Computed elastic constant C44, longitudinal speed of sound, Poisson's ratio and maximum zone-centre phonon frequency without LO shift for crystals that contain calcium

For 11 crystals that contain calcium, we calculated the elastic constant C44, longitudinal speed of sound, Poisson's ratio and maximum zone-centre phonon frequency without LO shift with PET-OMAD-S, using UPET 0.3.1. The results are collected in the table below.

```
crystal,C44 (GPa),longitudinal speed of sound (km/s),Poisson's ratio,"max. phonon at Γ, no LO shift (cm⁻¹)"
CaSnO3 (cubic perovskite),68,7.1,0.27,739
Ca2As (I4/mmm),29,5.1,0.20,239
CaO (rock salt),73,7.8,0.22,269
Ca2ZnN2 (I4/mmm),25,6.2,0.28,671
CaCd2As2 (P-3m1),27,4.0,0.27,188
CaGe2 (R-3m),41,4.9,0.20,224
K2Ca2SbAs (P4mm),7,3.5,0.29,214
Ca2SbCl (P3m1),4,3.7,0.37,238
CaPdTe (I4_1md),11,3.8,0.38,221
CaCu2Si2 (I4/mmm),71,6.1,0.24,433
Ca4P2O (I4/mmm),41,6.8,0.21,461
```

The elastic constant C44 and the Poisson's ratio largely run against each other here: a higher elastic constant C44 usually comes with a lower Poisson's ratio. One departure concerns CaCu2Si2 and Ca2As. With 71 GPa, CaCu2Si2 has a higher elastic constant C44 than Ca2As with 29 GPa, but its Poisson's ratio is higher: 0.24 compared with 0.20. The tendency also fails for CaO compared with CaGe2. The elastic constant C44 of CaO is higher (73 GPa against 41 GPa), and yet its Poisson's ratio is higher than that of CaGe2 (0.22 against 0.20).